Table of minimum direct gaps for crystals that contain aluminium

Using VASP 6.6.1 with r2SCAN0, I obtained minimum direct gaps for 10 crystals that contain aluminium. These are listed in the table. All structures used here had first been relaxed with HSE06. The column with the mean atomic mass comes from the formulas, not from the calculations.

<table>
<tr><th>crystal</th><th>mean atomic mass (u)</th><th>minimum direct gap (eV)</th></tr>
<tr><td>AlGaCu2Se4 (I-4)</td><td>67.5</td><td>2.685</td></tr>
<tr><td>Al4InSb4P (I-4)</td><td>74.1</td><td>2.882</td></tr>
<tr><td>AlAgSe2 (I-42d)</td><td>73.2</td><td>3.284</td></tr>
<tr><td>AlWO4 (C2/m)</td><td>45.8</td><td>3.350</td></tr>
<tr><td>ZnAl4As4Se (R3m)</td><td>55.2</td><td>3.400</td></tr>
<tr><td>AlCuO2 (R-3m)</td><td>30.6</td><td>4.989</td></tr>
<tr><td>LuAl2BiO6 (P4/mmm)</td><td>53.4</td><td>5.697</td></tr>
<tr><td>ScAl3N4 (P-43m)</td><td>22.7</td><td>5.971</td></tr>
<tr><td>LaLuAl2O6 (P4/mmm)</td><td>46.4</td><td>6.051</td></tr>
<tr><td>LaAlO3 (R-3c)</td><td>42.8</td><td>6.665</td></tr>
</table>

I find the largest minimum direct gap for LaAlO3 (6.665 eV) and the smallest for AlGaCu2Se4 (2.685 eV). As a rule, the minimum direct gap is smaller where the mean atomic mass is higher, though not in every case. This does not hold for LaLuAl2O6 and AlCuO2. Although LaLuAl2O6 has the higher mean atomic mass (46.4 u against 30.6 u), its minimum direct gap of 6.051 eV is larger than that of AlCuO2, 4.989 eV. Likewise, LuAl2BiO6 does not follow the tendency when compared with AlWO4. With 53.4 u it has the higher mean atomic mass (against 45.8 u for AlWO4), while its minimum direct gap is larger than that of AlWO4, at 5.697 eV versus 3.350 eV. I separated the 3 crystals that contain selenium from the rest. Their mean minimum direct gap is 3.123 eV, that of the rest 5.086 eV. The mean atomic mass hardly separates AlWO4 from LaLuAl2O6 (45.8 u against 46.4 u). The minimum direct gap, however, does: 3.350 eV for AlWO4, 6.051 eV for LaLuAl2O6.